For 8 crystals of space group P2, the band gaps given here were obtained from LDA calculations carried out with VASP. Before these calculations, all structures were relaxed with PBE. The column of mean atomic masses is taken from the formulas and does not come from the calculations.

| crystal | band gap (eV) | mean atomic mass (u) |
|---|---|---|
| Co2NiCu3Ir2 | 0.00 | 93.95 |
| ZrTi3O8 | 2.63 | 30.23 |
| Co4NiCu3 | 0.00 | 60.63 |
| WSiGeO6 | 3.00 | 42.28 |
| NiCu3Ir4 | 0.00 | 127.28 |
| HfTi2SnO8 | 2.93 | 43.41 |
| ZrHfSiGeO8 | 3.19 | 41.54 |
| BaCaAl7Ga | 0.00 | 43.60 |

In general, a higher mean atomic mass goes along with a smaller band gap in this set. WSiGeO6 and ZrTi3O8 go against this: WSiGeO6 has the higher mean atomic mass of the two (42.28 u against 30.23 u), yet its band gap is larger (3.00 eV against 2.63 eV). For the 4 crystals that contain oxygen, the mean band gap comes to 2.94 eV, and for the others to 0.00 eV.